# Net spin moment per atom and volume per atom of crystals of space group P-4m2

The table lists net spin moment per atom and volume per atom for 10 crystals of space group P-4m2. All values were calculated with PBE in VASP.

```
crystal,net moment per atom (μB),volume per atom (Å³)
LaGdPt2Bi2,1.2,27.2
Ca3LaFe8,1.1,18.8
EuLu3Cd2Hg2,0.9,25.8
HfMoSe4,0.3,22.2
TiAlAs2,0.2,24.3
LuYCo8B8,0.0,9.6
Na2MnZnP2,0.0,18.7
Lu2Hf2Ni3As8,0.0,17.7
LuYCo8C8,0.0,9.1
Mn3PdN,0.0,12.1
```

Sort the rows by volume per atom, and the net spin moment per atom mostly rises along with it. TiAlAs2 and Ca3LaFe8 go against this. TiAlAs2 has the larger volume per atom (24.3 Å³ against 18.8 Å³) but the smaller net spin moment per atom (0.2 μB against 1.1 μB). LaGdPt2Bi2 has the largest volume per atom in the table, 27.2 Å³. LuYCo8C8 has the smallest volume per atom, 9.1 Å³. Ca3LaFe8 and Na2MnZnP2 match in volume per atom (18.8 Å³, 18.7 Å³) but not in net spin moment per atom (1.1 μB, 0.0 μB). Measured volumes are usually slightly smaller than those from PBE. So its densities are slightly too low.